For 17 point defects in crystals that contain magnesium, the maximum gap near the Fermi level and distance to the site's neighbours were calculated with PBE using VASP, and the results are collected in the table below.

| crystal | crystal structure | defect | max. gap near the Fermi level (eV) | mean distance to neighbours (Å) |
|---|---|---|---|---|
| Rb2Mg2BiSb | P4mm | Na-doped, cell of 24 atoms | 0.56 | 3.1131 |
| MgPbSeS | Cm | 11.1% Cl, −1.6% biaxial strain in the (11-20) plane | 0.78 | 2.9692 |
| KMg3ZnAsO3 | Amm2 | S-doped, cell of 36 atoms | 0.44 | 2.9020 |
| Mg3Cd5Te8 | Amm2 | Hg-doped, cell of 32 atoms | 1.00 | 2.8762 |
| MgHgS2 | R3m | Cl-doped, cell of 28 atoms | 0.55 | 2.8683 |
| MgZnTe2 | Cm | 12.5% Ag | 1.43 | 2.7870 |
| MgZnSe2 | P3m1 | Br-doped, cell of 32 atoms | 1.34 | 2.7866 |
| MgCdTe2 | P-4m2 | S-doped, cell of 32 atoms | 1.33 | 2.5731 |
| MgZn3O4 | P3m1 | Cl-doped, cell of 32 atoms | 1.07 | 2.4315 |
| Mg2ZnO3 | P-3m1 | Bi-doped, cell of 24 atoms | 2.08 | 2.3666 |
| MgF2 | rutile | Sb-doped, +1.5% biaxial strain in the (001) plane, cell of 24 atoms | 3.37 | 2.3390 |
| Mg2As2O7 | C2/m | 14.3% P | 1.78 | 2.2970 |
| MgSiO3 | C2/m | Ga-doped, cell of 30 atoms | 2.58 | 2.2537 |
| MgAl2O4 | R3m | F-doped, cell of 28 atoms | 3.82 | 2.0988 |
| MgSeO | R3 | N-doped, cell of 24 atoms | 0.91 | 2.0419 |
| Mg2SiGeN4 | Pc | C-doped, cell of 32 atoms | 2.14 | 2.0194 |
| MgZnSn2O6 | R3 | Ga-doped, cell of 40 atoms | 1.59 | 2.0036 |

The distance to the site's neighbours ranges from 2.0036 Å for Ga-doped MgZnSn2O6 up to 3.1131 Å for Na-doped Rb2Mg2BiSb. As a rule, though not without exceptions, the crystals with a larger maximum gap near the Fermi level are those with a smaller distance to the site's neighbours. One departure from the trend involves MgZnTe2 with 12.5% Ag and N-doped MgSeO. The maximum gap near the Fermi level is 1.43 eV for MgZnTe2 with 12.5% Ag and 0.91 eV for N-doped MgSeO, whereas the distance to the site's neighbours is 2.7870 Å and 2.0419 Å respectively, so the distance to the site's neighbours of MgZnTe2 with 12.5% Ag is larger despite its larger maximum gap near the Fermi level. Among the crystals that contain oxygen, 8 in all, the mean distance to the site's neighbours comes to 2.2994 Å, whereas the other entries give a mean of 2.7035 Å.